For 10 films that contain gallium, the band gap and ionisation energy were obtained from r2SCAN calculations carried out in VASP 6.6.1, and the results are compiled below. Prior to these calculations, all structures were relaxed with PBE.

```
crystal            crystal structure                     film  band gap (eV)  ionisation energy (eV)
GaInSbP(11-20)                  P3m1                    8.5 Å            1.2                   5.045
GaIn2SbP2(11-20)                P3m1                    8.5 Å            1.2                   5.066
Ga2AsN(11-20)                   P3m1                    7.3 Å            0.8                   5.191
GaIn4As3P2(100)                 Imm2                    8.5 Å            1.2                   5.236
Ga5As4P(11-20)                   R3m                    4.0 Å            1.9                   5.549
GaInN2(010)                       Cm                    6.8 Å            1.1                   5.680
Ga3As2N(100)                    Imm2                    3.8 Å            2.2                   5.697
GaAlP2(11-20)                    R3m                    7.8 Å            1.7                   5.851
Li3Al2GaO6(10-10)               P31m                    9.3 Å            2.6                   6.190
AlGaO3(100)                        –  12 Å, Al at the surface            3.6                   7.168
```

The highest ionisation energy is found for AlGaO3(100) (7.168 eV), the lowest for GaInSbP(11-20) (5.045 eV). A broad positive correlation between ionisation energy and band gap is observed, with a higher ionisation energy mostly going together with a larger band gap.

An exception is provided by Ga2AsN(11-20) and GaInSbP(11-20): Ga2AsN(11-20) has the higher ionisation energy (5.191 eV against 5.045 eV), yet its band gap is smaller (0.8 eV against 1.2 eV). A similar exception is presented by GaInN2(010) and GaIn2SbP2(11-20). For GaInN2(010), a higher ionisation energy was calculated (5.680 eV, compared with 5.066 eV for GaIn2SbP2(11-20)), but the band gap obtained for GaInN2(010) (1.1 eV) is smaller than that of GaIn2SbP2(11-20), which amounts to 1.2 eV.